# Crystals of three elements: volume per atom, density and maximum atomic spin moment

Calculations with PBEsol in VASP 6.6.1 gave the volume per atom, density and maximum atomic spin moment of 8 crystals of three elements, which are listed here.

| crystal | volume per atom (Å³) | density (g/cm³) | max. spin moment of an atom (μB) |
|---|---|---|---|
| Eu3In4Pt4 (I-43m) | 24.141 | 10.602 | 6.59 |
| Fe3Pd3Pt2 (P-4m2) | 13.721 | 13.266 | 3.01 |
| Co2Rh2Ru (I4/mmm) | 12.334 | 11.437 | 1.65 |
| AlFeCo2 (Heusler) | 11.116 | 7.495 | 2.69 |
| Co6NiPt (Pmm2) | 11.074 | 11.384 | 1.69 |
| FeNi2Cu (R3m) | 10.764 | 9.132 | 2.31 |
| NbRuO4 (P2_1/c) | 9.999 | 7.140 | 0.21 |
| MnCrB8 (P2/m) | 7.165 | 4.482 | 0.55 |

In most cases, a larger volume per atom goes with a higher density. The tendency does not hold for Eu3In4Pt4 and Co2Rh2Ru. Although Eu3In4Pt4 has the larger volume per atom, 24.141 Å³ compared with 12.334 Å³, its density of 10.602 g/cm³ is lower than the 11.437 g/cm³ of Co2Rh2Ru.

The density follows from the mean atomic mass and the volume per atom: mass in u divided by volume in Å³, times 1.6605, gives g/cm³. AlFeCo2 and Co6NiPt have nearly the same volume per atom (11.116 Å³ and 11.074 Å³), but their density differs clearly: 7.495 g/cm³ against 11.384 g/cm³. Crystals that contain platinum, 3 in number, average a density of 11.751 g/cm³. The rest average 7.937 g/cm³.